Calculated mean nearest-neighbour distance, density and formation energy for crystals of space group Imma

This table covers 13 crystals of space group Imma. Its columns hold the mean nearest-neighbour distance, density and formation energy, which we obtain from PBE calculations in GPAW 26.7.0.

```
crystal,mean nearest-neighbour distance (Å),density (g/cm³),formation energy (eV/atom)
LaMnCo,2.7258,8.0,0.054
TaNbV,2.7494,10.6,0.022
InCuAu,2.7604,11.4,-0.061
GaTlAu,2.8759,11.6,-0.067
YCoCu,2.7020,7.3,-0.162
NbVMn,2.5878,7.7,-0.180
HfVMn,2.6492,10.4,-0.253
LuGaSb,2.8085,8.2,-0.352
NbVC2,2.1498,6.8,-0.499
LiBiI4,3.0613,4.9,-0.855
KTeSeO6,2.0539,4.4,-0.928
CsTeSeO6,2.0685,5.4,-0.933
RbTeSeO6,2.0591,4.9,-0.935
```

Crystals with a higher density mostly have a higher formation energy as well. GaTlAu and LaMnCo break the tendency. The density is higher for GaTlAu (11.6 g/cm³, against 8.0 g/cm³), while the formation energy is lower for GaTlAu (-0.067 eV/atom, against 0.054 eV/atom). We find the highest formation energy for LaMnCo, at 0.054 eV/atom, and the lowest formation energy for RbTeSeO6, at -0.935 eV/atom. No steady trend in the formation energy appears down the group: KTeSeO6 -0.928 eV/atom, RbTeSeO6 -0.935 eV/atom, CsTeSeO6 -0.933 eV/atom. Splitting the table, we find a mean formation energy of -0.932 eV/atom among the 3 crystals that contain selenium and -0.235 eV/atom among the remaining ones.